The table below lists the maximum zone-centre phonon frequency without LO shift, volume per atom and Debye temperature of 11 crystals of four elements, calculated with Stillinger-Weber in LAMMPS.

```
crystal             max. phonon at Γ, no LO shift (cm⁻¹)  volume per atom (Å³)  elastic Debye temperature (K)
ZnCd2Hg3Te6 (Cm)                                     251                32.846                            163
Hg4TeSeS2 (Cm)                                       334                27.763                            170
Hg6TeSe3S2 (C2)                                      334                27.921                            171
Zn2HgTeSe2 (P3m1)                                    313                26.233                            213
Zn5HgTe5S (Cm)                                       398                27.574                            216
Zn3CdTe3Se (Pmm2)                                    299                28.180                            221
Zn5HgTe3Se3 (P3m1)                                   318                26.215                            234
ZnCdHgS3 (Cm)                                        438                23.106                            254
Cd2HgSeS2 (Imm2)                                     368                25.871                            257
ZnCd2HgS4 (P-4m2)                                    439                23.526                            281
Zn6TeSe4S (P3m1)                                     426                23.423                            296
```

The upper end of the volume per atom range was 32.846 Å³, for ZnCd2Hg3Te6. The lower end was 23.106 Å³, for ZnCdHgS3. In most cases, the crystals with the larger volume per atom showed the lower Debye temperature. The trend did not hold for Zn3CdTe3Se compared with Hg4TeSeS2. Although Zn3CdTe3Se had the larger volume per atom (28.180 Å³ versus 27.763 Å³), its Debye temperature (221 K) was higher than that of Hg4TeSeS2 (170 K).